# Calculated effective electron masses of crystals of space group R3m

In this table you will find 16 crystals of space group R3m. I computed their effective electron masses with rSCAN, running VASP. Before these calculations, the structures had been relaxed with another method, namely PBE. The mean atomic mass is taken from the formula, so it is not a calculated result like the rest of the table.

```
crystal    mean atomic mass (u)  electron mass (mₑ)
AlBN2                      16.5               0.423
B2PN                       16.7               0.402
SiC                        20.0               0.499
ScBN2                      20.9               1.402
Si4GeSnN8                  29.7               0.301
Si4GePbN8                  36.0               0.329
Al5As2P3                   37.8               0.331
InBN2                      38.4               0.174
YSc2In2N5                  47.8               0.416
MgCd4O5                    55.4               0.103
Al5Sb4P                    65.3               0.165
SnC                        65.4               0.080
AlGaSbAs                   73.3               0.091
Cd7SeS6                    75.6               0.135
MgPbSeS                    85.6               0.304
BaPbSeS                   113.9               0.273
```

The effective electron mass ranges from 0.080 mₑ for SnC up to 1.402 mₑ for ScBN2. On the whole, crystals with a higher mean atomic mass have a smaller effective electron mass, though the rule is not strict. Compare MgPbSeS and MgCd4O5. The mean atomic mass is 85.6 u for MgPbSeS and 55.4 u for MgCd4O5, the effective electron mass 0.304 mₑ and 0.103 mₑ. Here the crystal with the higher mean atomic mass has the larger effective electron mass, contrary to the trend. The 4 crystals that contain boron have a mean effective electron mass of 0.600 mₑ, the others one of 0.252 mₑ.